**Computed maximum zone-centre phonon frequency without LO shift, band gap and minimum optical phonon frequency for crystals of space group P3m1**

Table 1 lists the maximum zone-centre phonon frequency without LO shift, band gap and minimum optical phonon frequency of 13 crystals of space group P3m1, calculated at the PBE level with Quantum ESPRESSO 7.5. The column of mean atomic masses follows from the composition alone and required no calculation.

| crystal | max. phonon at Γ, no LO shift (cm⁻¹) | band gap (eV) | min. optical phonon at Γ (cm⁻¹) | mean atomic mass (u) |
|---|---|---|---|---|
| ScAlIn2N4 | 724.2 | 0.940 | 71 | 45 |
| Al2CS | 711.6 | 1.649 | 149 | 25 |
| WMoN2 | 710.8 | 0.000 | 94 | 77 |
| GaAgO2 | 701.3 | 0.000 | 27 | 52 |
| NbVN2 | 628.4 | 0.000 | 120 | 43 |
| ZnSnN2 | 600.2 | 0.000 | 92 | 53 |
| YScGaN3 | 599.1 | 0.860 | 81 | 41 |
| GaInAsN | 563.1 | 0.000 | 25 | 68 |
| GaInSbN | 515.0 | 0.000 | 54 | 80 |
| AlGa2SbAs2 | 343.6 | 0.000 | 45 | 73 |
| Mg3Te2Se | 293.0 | 1.835 | 35 | 68 |
| InCuTe2 | 179.8 | 0.000 | 27 | 108 |
| CuAgBr2 | 157.7 | 0.373 | 25 | 83 |

With few exceptions, the mean atomic mass is lower where the maximum zone-centre phonon frequency without LO shift is higher. One departure from this trend involves WMoN2 and YScGaN3: although the maximum zone-centre phonon frequency without LO shift of WMoN2 is higher (710.8 cm⁻¹ versus 599.1 cm⁻¹), its mean atomic mass, 77 u, is higher than that of YScGaN3, 41 u. Although their maximum zone-centre phonon frequencies without LO shift are almost equal, 711.6 cm⁻¹ for Al2CS and 710.8 cm⁻¹ for WMoN2, the mean atomic masses differ markedly: 25 u against 77 u.